This table holds the band gaps for 8 crystals of space group R3m that contain selenium. None of it is measured: the numbers were computed with LDA, using Quantum ESPRESSO 7.5. We did not relax the structures again here. They come from an earlier relaxation with PBE. No calculation is needed for the mean atomic mass: it follows from the chemical formula.

```
crystal      band gap (eV)  mean atomic mass (u)
Hg4SnTeSe4             0.0                 136.5
ZnHgTeSe               0.0                 118.1
Cd4Te2SeS              0.0                 102.0
Cd4SnTeSe4             0.0                 101.2
Mg2Cd2Te3Se            0.5                  91.9
Cd2SeS                 0.3                  84.0
TaCu3Se3S              1.6                  80.1
Sn4SeS7                0.8                  64.9
```

The 5 crystals that contain tellurium have a mean band gap of 0.1 eV. The others average 0.9 eV. The mean atomic mass and the band gap mostly move in opposite directions here, with a few crystals out of step. Take Mg2Cd2Te3Se (mean atomic mass 91.9 u, band gap 0.5 eV) and Cd2SeS (mean atomic mass 84.0 u, band gap 0.3 eV). The first has the higher mean atomic mass, but its band gap is larger, which goes against the trend.